**Films with (11-20) faces: band gap, ionisation energy and surface energy**

Here we look at 11 films with (11-20) faces. For each one, PBEsol calculations in VASP 6.6.1 gave the band gap, ionisation energy and surface energy shown in the table.

| crystal | crystal structure | film | band gap (eV) | ionisation energy (eV) | surface energy (J/m²) |
|---|---|---|---|---|---|
| ScGaN2(11-20) | R3m | 5.0 Å | 1.19 | 4.313 | 1.6 |
| La2SeO2(11-20) | P-3m1 | 4.0 Å | 2.50 | 4.518 | 0.8 |
| MgPbSeS(11-20) | P-6m2 | 5.9 Å | 0.48 | 4.911 | 0.6 |
| LaYS3(11-20) | P3m1 | 4.5 Å | 2.11 | 5.020 | 0.6 |
| Y2ScAlO6(11-20) | P-6m2 | 7.0 Å | 3.21 | 5.145 | 1.1 |
| Ga2AsP(11-20) | P3m1 | 7.8 Å | 1.48 | 5.359 | 0.7 |
| AlInAsP(11-20) | P3m1 | 8.2 Å | 1.61 | 5.479 | 0.6 |
| Zn2Cd2SeS3(11-20) | R3m | 4.0 Å | 2.28 | 5.951 | 0.3 |
| Zn5SeS4(11-20) | R3m | 7.7 Å | 2.45 | 6.017 | 0.5 |
| AlGaO3(11-20) | R3c | 4.9 Å | 2.05 | 6.845 | 1.7 |
| Al3GaO6(11-20) | R-3 | 4.8 Å | 2.88 | 6.917 | 1.4 |

AlGaO3(11-20) has the highest surface energy, 1.7 J/m², and Zn2Cd2SeS3(11-20) the lowest, 0.3 J/m². In this table, surface energy and band gap show no clear relation. Averaged over the 4 crystals that contain gallium, the surface energy is 1.4 J/m². The remaining crystals average 0.6 J/m².